### Computed density and effective hole mass for a set of crystals that contain oxygen

The following table gives 12 crystals that contain oxygen together with their density and effective hole mass, as obtained from PBE calculations run in Quantum ESPRESSO 7.5.

| crystal | structure | density (g/cm³) | hole mass (mₑ) |
|---|---|---|---|
| SrSnO3 | Pnma | 6.1 | 2.03 |
| SiGeSn2O8 | C2/m | 6.0 | 1.47 |
| CaYGaO4 | I4mm | 5.1 | 1.46 |
| CuCrO2 | R-3m | 5.5 | 2.64 |
| MgZnSiGeO6 | R3 | 4.9 | 2.90 |
| Li4AlGa2InO8 | C2 | 3.8 | 1.79 |
| CaCO3 | R-3c | 2.6 | 2.64 |
| NbAlO4 | I4_1/a | 5.1 | 1.04 |
| LaAl2BiO6 | R32 | 7.5 | 1.86 |
| NbBiO4 | I-4m2 | 6.3 | 0.80 |
| Sc2ZnO4 | spinel | 4.3 | 0.96 |
| MgBeO2 | Cm | 2.9 | 1.18 |

There is no obvious tendency connecting density and effective hole mass in this table, so one cannot be used to guess the other. Of all the crystals in the table, LaAl2BiO6 has the highest density, at 7.5 g/cm³, and CaCO3 the lowest density, at 2.6 g/cm³.